## Calculated elastic constant C44, Debye temperature, shear modulus and longitudinal speed of sound for crystals of two elements

For this comparison I took 19 crystals of two elements and calculated their elastic constant C44, Debye temperature, shear modulus and longitudinal speed of sound with PET-OMat-S, using UPET.

| crystal | structure | C44 (GPa) | elastic Debye temperature (K) | shear modulus (GPa) | longitudinal speed of sound (km/s) |
|---|---|---|---|---|---|
| BP | wurtzite | 137 | 1050 | 158.13 | 11.17 |
| YN | rock salt | 122 | 606 | 118.71 | 7.34 |
| TiNi3 | Cu3Au type | 120 | 499 | 92.43 | 6.31 |
| FeCo | CsCl type | 122 | 454 | 78.63 | 5.84 |
| AlNi | CsCl type | 120 | 511 | 73.48 | 6.57 |
| CaO | rock salt | 72 | 638 | 72.17 | 7.88 |
| Ta2Ir | I4/mcm | 65 | 259 | 70.34 | 4.34 |
| Cu3Pt | Cu3Au type | 93 | 320 | 62.56 | 4.54 |
| Si7Ge | P-43m | 71 | 560 | 58.79 | 7.77 |
| IrSb3 | Im-3 | 46 | 276 | 54.46 | 4.37 |
| NiAg | R-3m | 42 | 314 | 50.32 | 4.54 |
| GaP | zinc blende | 63 | 423 | 49.92 | 5.95 |
| Hf5Se4 | I4/m | 55 | 254 | 47.02 | 3.81 |
| LaFe5 | P6/mmm | 52 | 323 | 43.95 | 4.47 |
| In2Co | P4/mmm | 34 | 283 | 42.81 | 4.25 |
| AgS3 | Im-3m | 28 | 312 | 28.70 | 4.58 |
| Mg3Sn | P6_3/mmc | 11 | 238 | 14.18 | 4.15 |
| TlBr | rock salt | 3 | 101 | 6.34 | 1.99 |
| AgSn3 | I4/mmm | 5 | 95 | 5.12 | 2.86 |

- The shear moduli range from 5.12 GPa for AgSn3 up to 158.13 GPa for BP.
- I see a general tendency for the shear modulus to be higher when the elastic constant C44 is higher. It is a tendency, not a law.
- The tendency does not hold for GaP compared with IrSb3. Although the elastic constant C44 of GaP is higher (63 GPa against 46 GPa), its shear modulus, 49.92 GPa, is lower than the 54.46 GPa of IrSb3.
- A further case is Hf5Se4 compared with NiAg. Here Hf5Se4 has the higher elastic constant C44 (55 GPa, against 42 GPa for NiAg), and still its shear modulus of 47.02 GPa is lower than the 50.32 GPa I obtained for NiAg.
- The 3 crystals that contain silver have a mean shear modulus of 28.05 GPa, the others one of 65.25 GPa.